A table of mean nearest-neighbour distance, minimum direct gap, energy above the bulk and ionisation energy for single layers

For 10 single layers, the following table gives the mean nearest-neighbour distance, minimum direct gap, energy above the bulk and ionisation energy as calculated with HSE06+D3 in VASP 6.6.1.

| crystal | mean nearest-neighbour distance (Å) | minimum direct gap (eV) | energy above the bulk (J/m²) | ionisation energy (eV) |
|---|---|---|---|---|
| SiTe2 | 2.51 | 2.239 | 0.2 | 5.6 |
| AlIn2Se3 | 2.49 | 2.911 | 0.2 | 6.5 |
| HfSe2 | 2.66 | 2.273 | 0.2 | 6.1 |
| InGeTe3 | 2.63 | 1.662 | 0.2 | 5.7 |
| BiSe2 | 2.56 | 2.096 | 0.3 | 5.9 |
| InS | 2.52 | 2.715 | 0.2 | 6.9 |
| Sb2Te2Se | 2.90 | 1.176 | 0.3 | 5.3 |
| MgCl2 | 2.50 | 7.498 | 0.1 | 9.2 |
| SiSbTe3 | 2.58 | 1.870 | 0.2 | 5.3 |
| SnS2 | 2.56 | 2.818 | 0.2 | 7.4 |

Of all the crystals in the table, MgCl2 has the largest minimum direct gap at 7.498 eV, while Sb2Te2Se has the smallest minimum direct gap at 1.176 eV. The ionisation energy and the minimum direct gap mostly go up together in this table: a higher ionisation energy usually comes with a larger minimum direct gap. Not every crystal fits, though. InGeTe3 has a higher ionisation energy than SiTe2 (5.7 eV against 5.6 eV), yet a smaller minimum direct gap (1.662 eV against 2.239 eV). If we split the table, the 4 crystals that contain tellurium come to a mean minimum direct gap of 1.737 eV, against 3.385 eV for all others.